Calculations with LDA in GPAW supplied the band gaps for the 13 crystals of four elements listed here. All structures entered the calculations already relaxed, the relaxation having been done with r2SCAN. The mean atomic mass in the table is not a result of the calculations. It follows directly from the chemical formula. As a rule, LDA yields band gaps that are somewhat smaller than the measured values. It should be kept in mind that such calculations say nothing about whether every one of these crystals can be synthesised. Some are known only as theoretical structures.

<table>
<tr><th>crystal</th><th>band gap (eV)</th><th>mean atomic mass (u)</th></tr>
<tr><td>Sc2TaNbO8 (P2)</td><td>3.644</td><td>41.0</td></tr>
<tr><td>AlGa6InN8 (Cm)</td><td>1.679</td><td>42.0</td></tr>
<tr><td>Y3Ta2Al3O14 (C2)</td><td>3.439</td><td>42.4</td></tr>
<tr><td>Zn2GeSn2O8 (C2/m)</td><td>1.525</td><td>43.8</td></tr>
<tr><td>Co2NiPtSi4 (Pm)</td><td>0.000</td><td>60.5</td></tr>
<tr><td>ZrTi2Pb3O9 (Cm)</td><td>2.109</td><td>63.5</td></tr>
<tr><td>BeSnTeC (I2_12_12_1)</td><td>0.000</td><td>66.8</td></tr>
<tr><td>AlCdAsSe (R3m)</td><td>0.839</td><td>73.3</td></tr>
<tr><td>Al6Ni2CuPt3 (Cmmm)</td><td>0.000</td><td>77.3</td></tr>
<tr><td>HfTiAsC (P3m1)</td><td>0.000</td><td>78.3</td></tr>
<tr><td>MgZnCd3Te5 (Cm)</td><td>0.804</td><td>106.5</td></tr>
<tr><td>In5CuAgSn (P4mm)</td><td>0.000</td><td>108.0</td></tr>
<tr><td>CdAg2SiTe4 (Ama2)</td><td>0.000</td><td>108.3</td></tr>
</table>

Broadly speaking, mean atomic mass and band gap move in opposite directions in this table. The tendency does not hold everywhere. For MgZnCd3Te5, the mean atomic mass is 106.5 u, above the 60.5 u of Co2NiPtSi4, but the band gap of MgZnCd3Te5, 0.804 eV, is larger than that of Co2NiPtSi4, 0.000 eV. Similar mean atomic masses of 42.0 u and 42.4 u conceal a clear difference in band gap between AlGa6InN8 and Y3Ta2Al3O14: 1.679 eV compared with 3.439 eV. Those 4 crystals that contain oxygen average 2.679 eV in band gap, while the remaining ones average 0.369 eV.